**Crystals that contain titanium and their formation energy, density and mean nearest-neighbour distance**

Calculations with PBEsol, run in VASP 6.6.1, provide the formation energy, density and mean nearest-neighbour distance of the 14 crystals that contain titanium listed below. Unlike the other columns, the mean atomic mass is determined by the formula alone and was not calculated.

| crystal | structure | formation energy (eV/atom) | density (g/cm³) | mean atomic mass (u) | mean nearest-neighbour distance (Å) |
|---|---|---|---|---|---|
| CsLaTi2Te6 | P-6m2 | -0.85 | 6.378 | 113.32 | 2.93 |
| TiGaAgPd | F-43m | -0.34 | 9.054 | 82.97 | 2.70 |
| Sc2TiRu3 | P-3m1 | -0.57 | 8.010 | 73.50 | 2.67 |
| ZrTiAs2 | P-6m2 | -1.09 | 6.538 | 72.23 | 2.59 |
| CsLaTi2S6 | P-6m2 | -1.45 | 4.398 | 55.99 | 2.58 |
| TiPd2PtSi4 | Pm | -0.58 | 8.024 | 71.02 | 2.47 |
| HfTi3Ni4Si4 | P-43m | -0.82 | 6.426 | 55.77 | 2.40 |
| Ti2NiMoSi4 | Pm | -0.55 | 5.417 | 45.34 | 2.37 |
| TiAlWC | P-6m2 | -0.49 | 8.506 | 67.67 | 2.27 |
| TiNb2N3 | P-3m1 | -1.47 | 7.556 | 45.95 | 2.15 |
| TiMo2N3 | P-6m2 | -0.99 | 8.044 | 46.96 | 2.14 |
| Ti2NbCN2 | Amm2 | -1.46 | 6.382 | 38.11 | 2.12 |
| Zr2HfTiO8 | P2 | -3.44 | 5.551 | 44.73 | 2.00 |
| ZrTi2NbO8 | P-4m2 | -3.02 | 5.522 | 33.99 | 1.97 |

Of all the entries, CsLaTi2Te6 shows the largest mean nearest-neighbour distance (2.93 Å) and ZrTi2NbO8 the smallest (1.97 Å). A higher mean atomic mass is usually accompanied by a larger mean nearest-neighbour distance in this table. Not every crystal fits. TiAlWC has a higher mean atomic mass than HfTi3Ni4Si4 (67.67 u against 55.77 u), but a smaller mean nearest-neighbour distance (2.27 Å against 2.40 Å). The same irregularity appears in the comparison of TiMo2N3 with Ti2NiMoSi4, where TiMo2N3 combines the higher mean atomic mass (46.96 u, against 45.34 u) with a mean nearest-neighbour distance that is smaller (2.14 Å, against 2.37 Å).